The table below lists the mean nearest-neighbour distance, density and density of states near the Fermi level of 9 crystals that contain rhodium, all calculated with RPBE in SIESTA.

```
crystal            mean nearest-neighbour distance (Å)  density (g/cm³)  DOS within 0.2 eV of the Fermi level (states/eV per atom)
TaRhW2 (P4/mmm)                                  2.711           16.393                                                      1.030
PtRh (R-3m)                                      2.775           16.340                                                      1.871
Co3Rh (Cmmm)                                     2.581            9.481                                                      1.290
Co4AgRh (P-6)                                    2.580            9.365                                                      0.866
La2CdRh2 (P4/mbm)                                2.962            8.156                                                      0.753
La2InRh2 (P4/mbm)                                2.966            8.154                                                      0.639
Al2CoRh (P4/mmm)                                 2.557            6.961                                                      0.395
LiLa2Rh2 (P4/mbm)                                2.958            6.808                                                      0.747
LaRhSi3 (I4mm)                                   2.571            5.851                                                      0.368
```

Crystals with a higher density of states near the Fermi level mostly show a higher density as well, with some exceptions. Comparing PtRh and TaRhW2 shows an exception. The density of states near the Fermi level is higher for PtRh (1.871 states/eV per atom) than for TaRhW2 (1.030 states/eV per atom). The density, however, is lower for PtRh (16.340 g/cm³) than for TaRhW2 (16.393 g/cm³). The density is highest for TaRhW2 and lowest for LaRhSi3, at 16.393 g/cm³ and 5.851 g/cm³ respectively.